## Calculated values of maximum zone-centre phonon frequency without LO shift, lattice parameter a and density: crystals with the wurtzite structure

This entry collects maximum zone-centre phonon frequency without LO shift, lattice parameter a and density for 6 crystals with the wurtzite structure. The values come from r2SCAN+rVV10 calculations carried out in VASP.

| crystal | max. phonon at Γ, no LO shift (cm⁻¹) | a (Å) | density (g/cm³) |
|---|---|---|---|
| InSb | 179.54 | 4.60 | 5.6 |
| InAs | 215.18 | 4.29 | 5.6 |
| AlSb | 326.70 | 4.35 | 4.2 |
| AlAs | 369.54 | 4.00 | 3.7 |
| AlP | 441.87 | 3.86 | 2.4 |
| AlN | 745.44 | 3.10 | 3.3 |

The lattice parameter a ranges from 3.10 Å for AlN to 4.60 Å for InSb. As a rule, though not always, a higher maximum zone-centre phonon frequency without LO shift comes with a smaller lattice parameter a. AlSb and InAs run against this trend. The maximum zone-centre phonon frequency without LO shift of AlSb is higher (326.70 cm⁻¹ versus 215.18 cm⁻¹), while its lattice parameter a is larger (4.35 Å versus 4.29 Å). Moving one element down its group gives the series AlN 3.10 Å, AlP 3.86 Å, AlAs 4.00 Å, AlSb 4.35 Å. The lattice parameter a goes up at each step.